### Films with (110) faces: electron affinity, ionisation energy and minimum direct gap

The table below lists the electron affinity, ionisation energy and minimum direct gap of 7 films with (110) faces, all calculated with RPBE in VASP. The geometries were taken from an earlier relaxation with PBEsol.

```
crystal	crystal structure	film	electron affinity (eV)	ionisation energy (eV)	minimum direct gap (eV)
SnO2(110)	rutile	6.8 Å	6.302	7.58	1.304
PbCl2(110)	fluorite	4.9 Å	2.977	6.72	3.992
BN(110)	zinc blende	7.6 Å	3.939	6.44	3.128
TiSnS4(110)	Imma	12.5 Å	5.384	5.94	0.635
ZrO2(110)	I4_1/amd	7.1 Å	2.414	5.73	3.312
GaAs(110)	zinc blende	6.0 Å	4.631	4.89	0.952
LiAgCl2(110)	P4/mmm	13.3 Å	3.258	4.69	3.036
```

As a rule of thumb for this table, a larger minimum direct gap goes along with a smaller electron affinity, though not in every case. SnO2(110) and TiSnS4(110) break the pattern: SnO2(110) has the larger minimum direct gap of the two (1.304 eV versus 0.635 eV), and still its electron affinity (6.302 eV) is larger than that of TiSnS4(110) (5.384 eV). The minimum direct gap ranges from 0.635 eV for TiSnS4(110) up to 3.992 eV for PbCl2(110).